**Computed work function and density of states near the Fermi level for films that contain nickel**

Calculations with PBEsol in CP2K 2026.2 have now been completed for 9 films that contain nickel, and the table presents the resulting work function and density of states near the Fermi level. Before the present calculations, PBE had been used to relax the crystal structures.

| crystal | crystal structure | film | work function (eV) | DOS within 0.2 eV of the Fermi level (states/eV per atom) |
|---|---|---|---|---|
| Al3Ni2(10-10) | P-3m1 | 7.0 Å | 4.48 | 0.39 |
| AlNi(110) | CsCl type | 12.3 Å | 4.99 | 0.50 |
| NiPtSi2(100) | Pmn2_1 | 5.2 Å | 4.73 | 0.47 |
| NiSi2(111) | fluorite | 6.3 Å | 4.65 | 0.44 |
| Ni2B(100) | I4/mcm | 7.5 Å | 4.25 | 0.70 |
| NiCu3Pt(001) | – | 13 Å, Pt at the surface | 5.49 | 0.92 |
| NiB(001) | Cmcm | 6.0 Å | 5.31 | 0.34 |
| HfCoNiSi2(100) | I-4m2 | 7.5 Å | 4.58 | 0.77 |
| NiSi(001) | Pnma | 5.6 Å | 4.40 | 0.65 |

Within this set of crystals, the work function gives no reliable indication of the density of states near the Fermi level. Of the crystals in the table, NiCu3Pt(001) has the highest density of states near the Fermi level, at 0.92 states/eV per atom, and NiB(001) the lowest, at 0.34 states/eV per atom.